Using Quantum ESPRESSO at the PBEsol level, I obtained the maximum gap near the Fermi level and maximum atomic spin moment of 7 point defects in crystals that contain oxygen, as listed below.

| crystal | crystal structure | defect | max. gap near the Fermi level (eV) | max. spin moment of an atom (μB) |
|---|---|---|---|---|
| MgSiO3 | C2/m | 16.7% Sb | 1.3 | 0.08 |
| Ga2O3 | C2/m | 25% Hg | 1.0 | 0.42 |
| BeO | P4_2/mnm | 6.25% N | 5.7 | 0.44 |
| ZnIn4CdO8 | F-43m | N-doped, cell of 28 atoms | 0.5 | 0.46 |
| HfTiO4 | Pmn2_1 | N-doped, cell of 24 atoms | 2.6 | 0.52 |
| Li7TaO6 | R3 | 16.7% N | 2.9 | 0.56 |
| MnWO4 | P2/c | Nb-doped, cell of 24 atoms | 0.3 | 3.71 |

In this table BeO with 6.25% N has the largest maximum gap near the Fermi level, 5.7 eV, and Nb-doped MnWO4 the smallest, 0.3 eV. No clear tendency links the maximum atomic spin moment to the maximum gap near the Fermi level among these crystals.